The table below gives the maximum atomic spin moment and gap between filled and empty levels for 7 point defects in crystals that contain caesium. All numbers come from AM05 calculations run in SIESTA 5.4.2. A relaxation with r2SCAN was done first. The calculations here use the resulting structures.

| crystal | crystal structure | defect | max. spin moment of an atom (μB) | gap between filled and empty levels (eV) |
|---|---|---|---|---|
| Cs2ScCoBr6 | P-3m1 | Br vacancy, cell of 29 atoms | 1.9 | 0.419 |
| CsCaH3 | cubic perovskite | Ca vacancy, cell of 39 atoms | 0.2 | 0.000 |
| CsMnF3 | cubic perovskite | Cu-doped, cell of 30 atoms | 4.6 | 0.000 |
| CsNiCl3 | P6_3/mmc | 16.7% Cu | 1.4 | 0.043 |
| Cs2PtF6 | P-3m1 | 25% Sr | 0.6 | 0.677 |
| CsCuC2 | P4_2/mmc | P-doped, cell of 32 atoms | 0.4 | 0.000 |
| CsClO3 | P2_1/m | 25% Se | 0.2 | 0.651 |

The gap between filled and empty levels does not show a clear connection to the maximum atomic spin moment here.